**Table of density of states near the Fermi level and formation energy for crystals of space group Fmm2**

For each of 13 crystals of space group Fmm2, the table gives the density of states near the Fermi level and formation energy as calculated with r2SCAN in GPAW. Whether each of these crystals can actually be made is not something these calculations show, and some exist only on paper.

```
crystal	DOS within 0.2 eV of the Fermi level (states/eV per atom)	formation energy (eV/atom)
Cs4Si3S3	0.255	-0.6421
Cs4Si3Se3	0.265	-0.6057
NbWMoSi6	0.269	-0.3915
Al3Cu2Pt	0.324	-0.3300
Mo3Si4Ge2	0.077	-0.3264
Al3Cu2Ir	0.303	-0.2855
Ta3Si4Ge2	0.255	-0.2804
ZnAu2GeSe2S2	0.045	-0.2572
Al3Cu2Ru	0.421	-0.2100
W2MoSi4Ge2	0.076	-0.2020
Au2HgSnTe2S2	0.085	-0.1210
Al3Cu2Ag	0.288	-0.0665
NbAl5AgW2	0.500	0.0003
```

Of the crystals in the table, NbAl5AgW2 has the highest density of states near the Fermi level, at 0.500 states/eV per atom, and ZnAu2GeSe2S2 has the lowest density of states near the Fermi level, at 0.045 states/eV per atom. Knowing the density of states near the Fermi level of a crystal in this set says little about its formation energy. I split the table into the 5 crystals that contain aluminium and the others. The mean density of states near the Fermi level is 0.367 states/eV per atom in the first group and 0.166 states/eV per atom in the second.